**Minimum direct gap, electron affinity and ionisation energy across films with (0001) faces**

So we have 12 films with (0001) faces. For each, the table shows the minimum direct gap, electron affinity and ionisation energy, calculated with HSE06. The code was VASP. The structures weren't relaxed with the same method. That was done beforehand with PBE.

| crystal | crystal structure | film | minimum direct gap (eV) | electron affinity (eV) | ionisation energy (eV) |
|---|---|---|---|---|---|
| Y2O3(0001) | R-3c | 7.6 Å | 4.0 | 1.2 | 4.95 |
| Al2O3(0001) | R-3c | 8.7 Å | 6.3 | 1.6 | 7.81 |
| MgO(0001) | P6_3/mmc | 10.6 Å | 4.9 | 1.9 | 6.68 |
| Li3Bi(0001) | P6_3/mmc | 8.5 Å | 1.4 | 1.9 | 3.38 |
| AlP(0001) | R-3m | 6.6 Å | 3.2 | 3.1 | 6.08 |
| Ge(0001) | P6_3/mmc | 10.1 Å, H-capped | 0.8 | 4.0 | 4.72 |
| Ge3H(0001) | – | 10 Å, H-capped, H at the surface | 0.8 | 4.0 | 4.73 |
| Rh2O3(0001) | R-3c | 9.4 Å | 1.9 | 4.2 | 6.09 |
| Ge3N4(0001) | P6_3/m | 6.2 Å | 2.2 | 4.8 | 7.01 |
| Te(0001) | P3_121 | 6.0 Å | 1.2 | 5.2 | 5.94 |
| GeO2(0001) | P3_221 | 7.7 Å | 4.3 | 5.3 | 9.55 |
| Sn3N4(0001) | P6_3/m | 8.7 Å | 0.9 | 5.5 | 6.40 |

Now group them. Crystals that contain oxygen: 5 of them, mean minimum direct gap 4.3 eV. All the others: mean minimum direct gap 1.5 eV. Now compare the minimum direct gap with the ionisation energy. A larger minimum direct gap mostly comes with a higher ionisation energy. The trend isn't perfect. Compare Y2O3(0001) with Sn3N4(0001). Minimum direct gap: 4.0 eV and 0.9 eV. Ionisation energy: 4.95 eV and 6.40 eV. So Y2O3(0001) has the larger minimum direct gap, but its ionisation energy is lower.